Data set: density of states near the Fermi level, Fermi velocity and maximum atomic spin moment of crystals of space group P2/m

This table lists the density of states near the Fermi level, Fermi velocity and maximum atomic spin moment of 15 crystals of space group P2/m. We calculate all values with r2SCAN in VASP 6.6.1. All structures use geometries that PBEsol relaxed beforehand.

| crystal | DOS within 0.2 eV of the Fermi level (states/eV per atom) | mean Fermi velocity (×10⁵ m/s) | max. spin moment of an atom (μB) |
|---|---|---|---|
| MnCoNi2 | 0.85 | 3.098 | 3.34 |
| FeNiPd2 | 0.72 | 3.925 | 3.27 |
| MnFeCoNi | 0.85 | 2.960 | 3.26 |
| FeNiPt2 | 0.66 | 4.498 | 3.25 |
| FeNiPtIr | 0.66 | 4.275 | 3.23 |
| FeCo2Ni | 0.71 | 3.529 | 2.84 |
| Mn2FeNi | 1.22 | 2.290 | 2.80 |
| MnFe3 | 0.66 | 3.410 | 2.40 |
| CoNiPd2 | 1.00 | 3.022 | 2.11 |
| CoNi2Pd | 0.92 | 3.264 | 2.01 |
| CoNi2Pt | 0.86 | 3.256 | 1.98 |
| CoCuAg2 | 0.40 | 6.551 | 1.93 |
| CoNi2Cu | 0.89 | 3.174 | 1.91 |
| CoNiRu2 | 1.13 | 3.920 | 1.76 |
| Al2CoNi | 0.49 | 4.477 | 1.10 |

We see no clear link between the maximum atomic spin moment and the Fermi velocity across this table.